## Calculated shear modulus, volume per atom and effective hole mass for crystals that contain sulfur

This table holds calculated shear modulus, volume per atom and effective hole mass for 11 crystals that contain sulfur. The calculations used GFN1-xTB and were run in tblite. Unlike the other columns, the mean atomic mass follows from the formula alone and needs no calculation.

\begin{tabular}{lrrrr}
\hline
crystal & shear modulus (GPa) & volume per atom (Å³) & hole mass (mₑ) & mean atomic mass (u) \\
\hline
Zr2Se3S (P2\_1) & 27 & 22.4 & 0.6 & 75 \\
WS2 (R3m) & 39 & 16.9 & 0.6 & 83 \\
WS2 (P6\_3/mmc) & 37 & 17.1 & 0.6 & 83 \\
WSeS (P6\_3mc) & 40 & 17.8 & 0.7 & 98 \\
W2SeS3 (P3m1) & 38 & 17.4 & 0.7 & 90 \\
W2Se3S (P-3m1) & 39 & 18.3 & 0.7 & 106 \\
W2Mo2TeS7 (P3m1) & 37 & 17.4 & 0.7 & 76 \\
W2Mo2SeS7 (Cm) & 31 & 17.5 & 0.8 & 72 \\
W2Mo2SeS7 (P3m1) & 30 & 17.5 & 0.8 & 72 \\
ZrS2 (Pca2\_1) & 34 & 20.4 & 0.8 & 52 \\
WMo4S10 (Cm) & 29 & 17.5 & 0.9 & 59 \\
\hline
\end{tabular}

Where the shear modulus is higher, the mean atomic mass is mostly higher too. ZrS2 does not follow this: its shear modulus is higher than that of Zr2Se3S (34 GPa against 27 GPa), yet its mean atomic mass is lower (52 u against 75 u).

Of the crystals in the table, WSeS has the highest shear modulus, at 40 GPa, and Zr2Se3S has the lowest shear modulus, at 27 GPa. Averaged over the 4 crystals that contain molybdenum, the shear modulus is 32 GPa. For the rest it is 36 GPa. Whether each of these crystals can actually be made is not something these calculations show, and some exist only on paper.